Here you will find calculated values of the band gaps for 6 crystals that contain silicon. The calculations were done with RPBE+D3(BJ) in PySCF 2.15.1. Structural relaxation was done beforehand with PBE, and the values here were calculated on those structures. Unlike the other columns, the mean atomic mass was not calculated but taken from the formula of each crystal.

| crystal | band gap (eV) | mean atomic mass (u) |
|---|---|---|
| SiPbC2 (P3m1) | 0.524 | 65 |
| SiSnC2 (P3m1) | 1.295 | 43 |
| Si3SnC4 (P3m1) | 1.226 | 31 |
| GeSiC2 (P3m1) | 1.925 | 31 |
| Si3GeC4 (P3m1) | 1.364 | 26 |
| Si3N4 (P6_3/m) | 4.227 | 20 |

The band gap ranges from 0.524 eV for SiPbC2 to 4.227 eV for Si3N4. There is a tendency, with some exceptions, for the band gap to be smaller in crystals where the mean atomic mass is higher. SiSnC2 and Si3SnC4 go against this tendency. The mean atomic mass of SiSnC2 (43 u) is higher than that of Si3SnC4 (31 u), yet its band gap (1.295 eV) is larger than the band gap of Si3SnC4 (1.226 eV).